**Calculated maximum shift of a host atom, outward shift of the neighbours and defect formation energy of point defects in crystals that contain niobium**

Here we look at 8 point defects in crystals that contain niobium. For each one, the maximum shift of a host atom, outward shift of the neighbours and defect formation energy were calculated with PBEsol, using the unnamed code.

```
crystal    crystal structure                                                                     defect  max. shift of a host atom (Å)  mean outward shift of neighbours (Å)  defect formation energy (eV)
NbAsP                   C2/m                                         Nb-on-P antisite, cell of 36 atoms                           0.30                                  0.27                          2.06
ZrTiNbN3                Imm2                                  N vacancy (site 1 of 3), cell of 29 atoms                           0.09                                  0.06                          2.69
ScNbC2                  R-3m                                        Sc-on-Nb antisite, cell of 28 atoms                           0.06                                  0.05                          1.33
Nb5C2N3                P-6m2                                          N-on-C antisite, cell of 40 atoms                           0.02                                  0.00                         -2.35
HfTaNb4N6               Amm2                                 Nb vacancy (site 2 of 4), cell of 23 atoms                           0.09                                  0.07                          1.86
Nb8As3P5                  Cm                           P-on-Nb antisite (site 7 of 8), cell of 32 atoms                           0.10                                  0.00                          4.21
NbP                   I4_1md  Nb-on-P antisite, +1% biaxial strain in the (001) plane, cell of 36 atoms                           0.21                                  0.11                          6.78
MgNb2S4                 Pnnm                                        Nb-on-Mg antisite, cell of 28 atoms                           0.06                                 -0.04                          1.57
```

The largest maximum shift of a host atom in this table is that of the Nb-on-P antisite in NbAsP, 0.30 Å, while the smallest is that of the N-on-C antisite in Nb5C2N3, 0.02 Å. As a rule, crystals with a larger maximum shift of a host atom also have a higher defect formation energy, though there are exceptions. Compared with the P-on-Nb antisite in Nb8As3P5, the Nb-on-P antisite in NbAsP has the larger maximum shift of a host atom (0.30 Å against 0.10 Å), yet its defect formation energy of 2.06 eV is lower than the 4.21 eV of the P-on-Nb antisite in Nb8As3P5. The 3 crystals that contain phosphorus have a mean maximum shift of a host atom of 0.20 Å, while the rest have a mean of 0.06 Å. The defects are neutral, and their energies are for atoms exchanged with the pure elements.